**Computed density and volume per atom for crystals that contain zirconium**

What follows are the calculated density and volume per atom of 11 crystals that contain zirconium. The method was CHGNet 0.3.0+D3(BJ), and the program was the chgnet package. The mean atomic mass is not a computed result. It follows directly from each formula.

| crystal | mean atomic mass (u) | density (g/cm³) | volume per atom (Å³) |
|---|---|---|---|
| ZrI4 (P-43m) | 119.8 | 4.415 | 45.049 |
| ZrTiCl8 (P2) | 42.3 | 2.822 | 24.875 |
| BaZrS3 (Pnma) | 64.9 | 4.380 | 24.621 |
| Zr2PtSnS8 (C2/m) | 62.7 | 5.011 | 20.785 |
| ZrPtSe2S2 (C2/m) | 84.7 | 6.912 | 20.355 |
| ZrS3 (P2_1/m) | 46.9 | 3.892 | 19.989 |
| ZrHfS4 (P2_1/m) | 66.3 | 5.598 | 19.673 |
| PbZrO3 (Amm2) | 69.3 | 7.684 | 14.972 |
| Ba2ZrTiO6 (P4/mmm) | 51.0 | 6.031 | 14.034 |
| ZrO2 (P4_2/nmc) | 41.1 | 5.963 | 11.439 |
| ZrHfO4 (I4_1/a) | 55.6 | 8.174 | 11.299 |

- The volume per atom spans a range from 11.299 Å³ for ZrHfO4 to 45.049 Å³ for ZrI4.
- There is a clear tendency here. The density is usually lower when the volume per atom is larger.
- The tendency does not hold for ZrI4 and ZrS3. Of the two, ZrI4 has the larger volume per atom, at 45.049 Å³ compared with 19.989 Å³. But its density of 4.415 g/cm³ is higher than the 3.892 g/cm³ of ZrS3.
- ZrI4 spreads its atoms more loosely than ZrS3 does. Its density is nevertheless higher. This comes entirely from heavier atoms: 119.8 u on average for ZrI4, against 46.9 u for ZrS3. Density is mean atomic mass over volume per atom, and here the mass wins.